Here are 8 crystals of space group R3 that contain oxygen with their effective electron mass, band gap, lattice parameter a and formation energy. Every value was computed with PW91, and the runs were done in SIESTA.

```
crystal    electron mass (mₑ)  band gap (eV)  a (Å)  formation energy (eV/atom)
ScAlIn2O6                 0.3            2.3  5.350                     -2.4390
ScAlGa2O6                 0.4            3.3  5.083                     -2.6010
Sc2AlInO6                 0.5            3.3  5.280                     -3.0467
ScAlBi2O6                 0.6            2.7  5.613                     -2.2774
Sc2AlGaO6                 0.6            4.4  5.170                     -3.0522
Na2TaNbO6                 0.6            2.5  5.554                     -2.6980
TaNbAg2O6                 0.7            1.9  5.581                     -2.0290
LaAlBi2O6                 0.9            2.7  5.904                     -2.1303
```

At the top of the range, the lattice parameter a of LaAlBi2O6 is largest, at 5.904 Å. At the bottom sits ScAlGa2O6, with 5.083 Å. As a rule, though not without exceptions, a crystal with a higher formation energy in this table also has a larger lattice parameter a.

Not every crystal fits, though. ScAlGa2O6 has a formation energy of -2.6010 eV/atom against -3.0467 eV/atom for Sc2AlInO6, but its lattice parameter a, at 5.083 Å, is smaller than the 5.280 Å of Sc2AlInO6. For the 5 entries that contain scandium, the mean lattice parameter a comes to 5.299 Å, while the remaining crystals average 5.680 Å.